We ran PET-OMat-S in UPET on 11 films with (100) faces. What came out is the mean nearest-neighbour distance and surface energy you see in the table.

```
crystal        crystal structure    film  mean nearest-neighbour distance (Å)  surface energy (J/m²)
RuB2(100)                   Pmmn  11.4 Å                                 1.90                   2.38
YFeNiSi2(100)              I-4m2   3.8 Å                                 2.38                   1.81
CoPd(100)                   Pmmn   5.3 Å                                 2.42                   1.77
MoSiGe(100)               Pmn2_1   3.4 Å                                 2.46                   1.72
ZrCuSiAs(100)             P4/nmm   9.1 Å                                 2.54                   1.57
Cu5Ir(100)                  C2/m  18.8 Å                                 2.56                   1.62
ZrHfAs4(100)              Pmn2_1   5.5 Å                                 2.68                   1.16
GaInSb2(100)              Pmn2_1   4.4 Å                                 2.70                   0.31
LaMg2Zn2(100)             I4/mmm   4.3 Å                                 2.75                   0.82
NiAg2Sn(100)              Pmn2_1   6.8 Å                                 2.76                   0.70
SnSb(100)                  I-4m2   9.1 Å                                 3.04                   0.25
```

Put the surface energy next to the mean nearest-neighbour distance. Mostly, when one goes up, the other goes down. The trend isn't perfect. Compare Cu5Ir(100) with ZrCuSiAs(100). Surface energy: 1.62 J/m² and 1.57 J/m². Mean nearest-neighbour distance: 2.56 Å and 2.54 Å. So Cu5Ir(100) has the higher surface energy, but its mean nearest-neighbour distance is larger.